Surface energy and band gap across films that contain aluminium

This data set contains 14 films that contain aluminium. For each, Quantum ESPRESSO with PBE provides the calculated surface energy and band gap.

```
crystal               crystal structure    film  surface energy (J/m²)  band gap (eV)
Al2InN3(10-10)                    P-3m1   7.9 Å                  2.684            0.0
GaAlN2(11-20)                      R-3m   5.9 Å                  2.107            0.0
TiAl3(100)                       I4/mmm   9.6 Å                  1.817            0.0
HfAl3(100)                       I4/mmm   6.0 Å                  1.717            0.0
Al3NiRhIr(110)                     P4mm   6.3 Å                  1.715            0.0
Al3Ni(010)                         Pnma   3.7 Å                  1.664            0.0
Al12W(001)                         Im-3   7.6 Å                  1.139            0.0
Al4N3F3(100)                         C2   8.2 Å                  0.856            2.4
Al2GaP3(100)                      I-4m2   7.8 Å                  0.839            1.4
Al5Cd(001)                         P2/m   7.2 Å                  0.778            0.0
Al4AsP3(11-20)                      R3m   3.9 Å                  0.658            2.2
Al2SbP(11-20)                       R3m  12.4 Å                  0.516            0.6
Al3In3Sb2AsP3(10-10)               P31m  18.9 Å                  0.190            0.4
AlNO4(100)                          I-4   9.2 Å                 -0.751            2.7
```

AlNO4(100) shows the lowest surface energy (-0.751 J/m²), while Al2InN3(10-10) shows the highest (2.684 J/m²). In most cases, a crystal whose surface energy is higher has a smaller band gap. Compare Al4N3F3(100) with Al3In3Sb2AsP3(10-10): Al4N3F3(100) has a higher surface energy (0.856 J/m² against 0.190 J/m²), and still its band gap is larger (2.4 eV against 0.4 eV). The mean surface energy is 0.551 J/m² among the 4 crystals that contain phosphorus and 1.373 J/m² among the others.